Films with (100) faces: work function and density of states near the Fermi level

For this exercise we computed the work function and density of states near the Fermi level of 9 films with (100) faces with PBE, using PySCF, and collected the results in the following table. The structures entering these calculations come from an earlier relaxation with PBEsol.

```
crystal        crystal structure                     film  work function (eV)  DOS within 0.2 eV of the Fermi level (states/eV per atom)
TaMo(100)                   Cmmm                   11.2 Å                 3.9                                                        1.1
LiZr(100)                 P4/nmm                    6.0 Å                 3.2                                                        1.1
HfMoSi(100)                 Pnma                    6.9 Å                 3.0                                                        0.8
LaRu2Si2(100)             I4/mmm                    8.4 Å                 4.3                                                        0.7
Pd4S(100)                P-42_1c                    7.7 Å                 4.7                                                        0.6
WSiGe(100)                     –   8 Å, Ge at the surface                 4.9                                                        0.5
WMoSi4(100)                 Cmmm                    9.1 Å                 4.5                                                        0.4
Pt2Si(100)                I4/mmm                   11.8 Å                 5.3                                                        0.4
PtSi(100)                      –  11 Å, Si at the surface                 5.0                                                        0.3
```

Of all the crystals here, Pt2Si(100) has the largest work function (5.3 eV), while HfMoSi(100) has the smallest (3.0 eV). There is a general tendency in the table for the work function to decrease as the density of states near the Fermi level increases. Not every pair follows the trend. Compare TaMo(100) and HfMoSi(100): the density of states near the Fermi level is 1.1 states/eV per atom for TaMo(100) and 0.8 states/eV per atom for HfMoSi(100), while the work function is 3.9 eV and 3.0 eV, so here the work function is larger for the crystal whose density of states near the Fermi level is higher.